Calculated elastic constant C12, Young's modulus, maximum zone-centre phonon frequency without LO shift and density of crystals of space group P-3m1

The elastic constant C12, Young's modulus, maximum zone-centre phonon frequency without LO shift and density below were calculated for 8 crystals of space group P-3m1 with PBE, using CP2K 2026.2.

```
crystal	C12 (GPa)	Young's modulus (GPa)	max. phonon at Γ, no LO shift (cm⁻¹)	density (g/cm³)
AgAuPd6Sn4	115.40	61.80	166.83	10.77
ScGaCu2O4	72.91	132.93	713.47	5.14
ScGaAu2S4	32.87	56.21	412.54	6.00
Rb2PtSi2	11.46	21.47	654.66	3.34
MnCdS2	60.77	58.02	259.54	4.93
Pb3Se2S	25.73	72.13	194.11	7.70
Ca2PbH6	19.92	58.66	967.99	3.78
Ca2PbBr6	22.17	21.80	183.19	4.37
```

As density rises, elastic constant C12 mostly rises too. Against this tendency, the density of Pb3Se2S exceeds that of ScGaCu2O4 (7.70 g/cm³ against 5.14 g/cm³), while its elastic constant C12 is lower: 25.73 GPa against 72.91 GPa.

The highest elastic constant C12 belongs to AgAuPd6Sn4 (115.40 GPa), the lowest to Rb2PtSi2 (11.46 GPa). For the 3 crystals that contain lead, the mean elastic constant C12 comes to 22.61 GPa. The remaining crystals give 58.68 GPa.